Calculated minimum optical phonon frequency, longitudinal speed of sound and elastic constant C12 of crystals that contain scandium

Collected here are the minimum optical phonon frequency, longitudinal speed of sound and elastic constant C12 of 9 crystals that contain scandium, as obtained from PET-OMat-S calculations in UPET.

```
crystal,min. optical phonon at Γ (cm⁻¹),longitudinal speed of sound (km/s),C12 (GPa)
ScAuTe2 (R3m),19.23,1.75,29.0
Sc2TlBi3 (P-6m2),42.64,2.19,36.5
ScIn3 (Cu3Au type),83.23,3.36,44.3
LuScGaAu (F-43m),37.04,3.54,71.8
Sc2TiS4Cl2 (I4/mmm),-51.64,5.78,38.6
YScIn2N4 (I-4m2),128.66,6.55,93.5
ScGa2N3 (P6_3mc),51.96,7.02,99.7
Y3Sc2Al2N7 (R3m),73.93,7.89,124.9
KScTi2O6 (P4/mmm),-252.94,8.15,125.8
```

A tendency can be seen for the elastic constant C12 to be higher in crystals whose longitudinal speed of sound is higher. Compared with ScIn3, Sc2TiS4Cl2 has the higher longitudinal speed of sound (5.78 km/s against 3.36 km/s). Even so, its elastic constant C12 is lower: 38.6 GPa against 44.3 GPa. With 125.8 GPa, KScTi2O6 shows the highest elastic constant C12 of the set, whereas ScAuTe2, at 29.0 GPa, shows the lowest elastic constant C12.

The phonon frequencies are tabulated with imaginary values given as negative numbers, so a negative entry signals that the structure is not stable in this form.